**Shortest interatomic distance and band gap calculated for crystals that contain phosphorus**

Calculated values of the shortest interatomic distance and band gap are reported for 14 crystals that contain phosphorus. All calculations were performed with the unnamed plane-wave code at the r2SCAN level.

| crystal | structure | shortest distance (Å) | band gap (eV) |
|---|---|---|---|
| BP | wurtzite | 1.959 | 1.19 |
| ZnSiP2 | chalcopyrite | 2.256 | 1.55 |
| AlP | zinc blende | 2.372 | 1.93 |
| ZnSnP2 | chalcopyrite | 2.380 | 1.25 |
| TiP | zinc blende | 2.399 | 0.00 |
| MoP | P-6m2 | 2.453 | 0.00 |
| NbP | I4_1md | 2.540 | 0.00 |
| InP | wurtzite | 2.556 | 1.09 |
| InP | zinc blende | 2.558 | 1.03 |
| TiP | CsCl type | 2.660 | 0.00 |
| YP | zinc blende | 2.723 | 1.94 |
| SbP | rock salt | 2.800 | 0.00 |
| Ca3P2 | P-3m1 | 2.804 | 1.68 |
| K3P | P6_3/mmc | 3.276 | 0.61 |

A clear connection between band gap and shortest interatomic distance cannot be established from these data.